The table below lists electronic permittivity and volume per atom for 8 crystals of space group Fm-3m that contain oxygen. All values were calculated with r2SCAN+D3(BJ)-ATM in the unnamed code.

| crystal | electronic relative permittivity | volume per atom (Å³) |
|---|---|---|
| Ba2HfTiO6 | 5.038 | 13.52 |
| K2TaNbO6 | 5.296 | 12.67 |
| Sr2HfSnO6 | 3.886 | 13.58 |
| Sr2HfGeO6 | 4.000 | 12.25 |
| Sr2NbGaO6 | 4.374 | 12.22 |
| Sr2ScNbO6 | 4.486 | 13.17 |
| Ca2ScTaO6 | 4.303 | 12.74 |
| Sr2HfSiO6 | 3.932 | 11.52 |

There is no clear link between volume per atom and electronic permittivity among these crystals.